**Crystals that contain magnesium with their calculated density and mean nearest-neighbour distance**

This table gives calculated density and mean nearest-neighbour distance for 8 crystals that contain magnesium. The method is PBEsol+D3(BJ), and the calculations were done in Quantum ESPRESSO. No calculation lies behind the mean atomic mass. It follows directly from the formula.

```
crystal    structure  mean atomic mass (u)  density (g/cm³)  mean nearest-neighbour distance (Å)
Mg4SiGeO8       P3m1                  23.3              3.7                                 1.80
MgO        rock salt                  20.2              3.7                                 2.09
Mg3ZnO4        Pm-3m                  25.3              4.6                                 2.10
Mg3ZnS4        Pm-3m                  33.3              3.4                                 2.54
Mg3As2         Pn-3m                  44.6              3.3                                 2.64
Mg4Te3Se        Pmm2                  69.9              3.8                                 2.65
Mg3ZnSe4       Pm-3m                  56.8              5.0                                 2.67
Mg3SbAs         Cmme                  53.9              3.6                                 2.67
```

The mean nearest-neighbour distance grows steadily along Mg3ZnO4 2.10 Å, Mg3ZnS4 2.54 Å, Mg3ZnSe4 2.67 Å, where one element moves down its group. In most pairs of crystals, the one with the higher mean atomic mass also has the larger mean nearest-neighbour distance. Compare Mg4Te3Se with Mg3SbAs. With 69.9 u against 53.9 u, Mg4Te3Se has the higher mean atomic mass. Its mean nearest-neighbour distance, however, is smaller, at 2.65 Å against 2.67 Å.